## Calculated density of states near the Fermi level and maximum atomic spin moment for a set of crystals of four elements

For 12 crystals of four elements, density of states near the Fermi level and maximum atomic spin moment were calculated with LDA in SIESTA and are tabulated below. The calculations use structures previously relaxed with PBEsol. Mean atomic masses derive from the chemical formulas, not from the calculations.

| crystal | mean atomic mass (u) | DOS within 0.2 eV of the Fermi level (states/eV per atom) | max. spin moment of an atom (μB) |
|---|---|---|---|
| ZrTl2NiTe4 (I-42m) | 133.6 | 1.037 | 0.2 |
| TiCo3Pt3Mo (P-4m2) | 113.2 | 0.855 | 0.5 |
| MnFePd5Pt (Pmmm) | 104.7 | 0.728 | 3.8 |
| MnNi5PdPt (Pmmm) | 81.2 | 1.585 | 3.1 |
| Mn2Ni4PdPt (Pmm2) | 80.8 | 1.136 | 3.4 |
| CrCoTeSe (P3m1) | 79.4 | 0.970 | 3.1 |
| MnGaFeAs (P2_1) | 63.9 | 0.747 | 1.8 |
| CaZrMn2Co2 (Imm2) | 59.8 | 1.118 | 1.7 |
| Co3Ni3Si2Ge (Pm) | 53.5 | 0.925 | 0.5 |
| Ba2NbFeO6 (P4/mmm) | 51.9 | 0.263 | 3.2 |
| BaSc2FeO6 (R-3) | 37.9 | 0.550 | 1.7 |
| Ca2MnZnO6 (P4/mmm) | 29.6 | 0.752 | 1.5 |

Extremes of maximum atomic spin moment: MnFePd5Pt at 3.8 μB and ZrTl2NiTe4 at 0.2 μB. Across the table, the maximum atomic spin moment gives little indication of the density of states near the Fermi level.